### Comparing volume per atom and density in crystals of three elements

The table below collects the volume per atom and density for 10 crystals of three elements, computed with PBEsol in VASP 6.6.1. Keep in mind that the mean atomic mass is not an output of the calculations, because the formula fixes it.

<table>
<tr><th>crystal</th><th>mean atomic mass (u)</th><th>volume per atom (Å³)</th><th>density (g/cm³)</th></tr>
<tr><td>Bi3Se2S (P-3m1)</td><td>136</td><td>26.024</td><td>8.688</td></tr>
<tr><td>SrPt2As2 (P4/nmm)</td><td>126</td><td>19.591</td><td>10.640</td></tr>
<tr><td>PdPtGe2 (P4mm)</td><td>112</td><td>15.570</td><td>11.912</td></tr>
<tr><td>La2Zn6Sn3 (P-62m)</td><td>93</td><td>21.233</td><td>7.296</td></tr>
<tr><td>Ta3NbN4 (Pmm2)</td><td>86</td><td>10.454</td><td>13.736</td></tr>
<tr><td>Ag5Pb2O6 (P-31m)</td><td>81</td><td>14.974</td><td>8.954</td></tr>
<tr><td>Fe3Co2Pt (Cmmm)</td><td>80</td><td>11.682</td><td>11.383</td></tr>
<tr><td>Fe2CoRu (P4/mmm)</td><td>68</td><td>11.697</td><td>9.643</td></tr>
<tr><td>AlGaO3 (P2_1)</td><td>29</td><td>13.881</td><td>3.462</td></tr>
<tr><td>CaHF (P4_222)</td><td>20</td><td>13.134</td><td>2.532</td></tr>
</table>

Nothing in the table has a volume per atom above that of Bi3Se2S, 26.024 Å³, or below that of Ta3NbN4, 10.454 Å³. Broadly, crystals with a higher mean atomic mass also have a larger volume per atom, though not every pair follows this. One exception is Ta3NbN4 against AlGaO3: Ta3NbN4 has the higher mean atomic mass (86 u against 29 u), yet its volume per atom is smaller, 10.454 Å³ against 13.881 Å³.